Calculated surface energy and mean nearest-neighbour distance of films with (0001) faces

The table below lists the surface energy and mean nearest-neighbour distance of 10 films with (0001) faces. All values were calculated with PET-OMAD-S in UPET.

\begin{tabular}{lrrrr}
\hline
crystal & crystal structure & film & surface energy (J/m²) & mean nearest-neighbour distance (Å) \\
\hline
Pd(0001) & hcp & 9.1 Å & 1.460 & 2.7190 \\
NbSi2(0001) & P6\_422 & 13.2 Å & 2.130 & 2.5508 \\
BaPb3(0001) & R-3m & 14.3 Å & 0.340 & 3.3437 \\
Pt2Sn3(0001) & P6\_3/mmc & 19.5 Å & 0.846 & 2.7104 \\
Mg3Sn(0001) & P6\_3/mmc & 12.9 Å & 0.514 & 3.0914 \\
Ge(0001) & P6\_3/mmc & 7.4 Å & 0.430 & 2.8666 \\
Ga2InAu2(0001) & P6\_3/mmc & 6.6 Å & 0.711 & 2.5909 \\
Ru3W(0001) & P6\_3/mmc & 6.5 Å & 2.838 & 2.6021 \\
Ge3N4(0001) & P6\_3/m & 7.8 Å & 2.102 & 1.7941 \\
TaW3(0001) & R-3m & 4.6 Å & 3.685 & 2.5274 \\
\hline
\end{tabular}

The largest mean nearest-neighbour distance belongs to BaPb3(0001) (3.3437 Å), and the smallest to Ge3N4(0001) (1.7941 Å). There is a tendency here: a higher surface energy usually goes along with a smaller mean nearest-neighbour distance.

Here is one case that does not fit: the surface energy is 1.460 J/m² for Pd(0001) and 0.711 J/m² for Ga2InAu2(0001), while the mean nearest-neighbour distance is 2.7190 Å for Pd(0001) and 2.5909 Å for Ga2InAu2(0001), so Pd(0001) has the larger mean nearest-neighbour distance of the two. Here is one more case that breaks the pattern. The surface energy is higher for Ru3W(0001) (2.838 J/m²) than for Ge3N4(0001) (2.102 J/m²), yet the mean nearest-neighbour distance of Ru3W(0001), 2.6021 Å, is larger than the 1.7941 Å found for Ge3N4(0001). NbSi2(0001) and Ge3N4(0001) have nearly the same surface energy (2.130 J/m² and 2.102 J/m²), but clearly different values of the mean nearest-neighbour distance: 2.5508 Å and 1.7941 Å.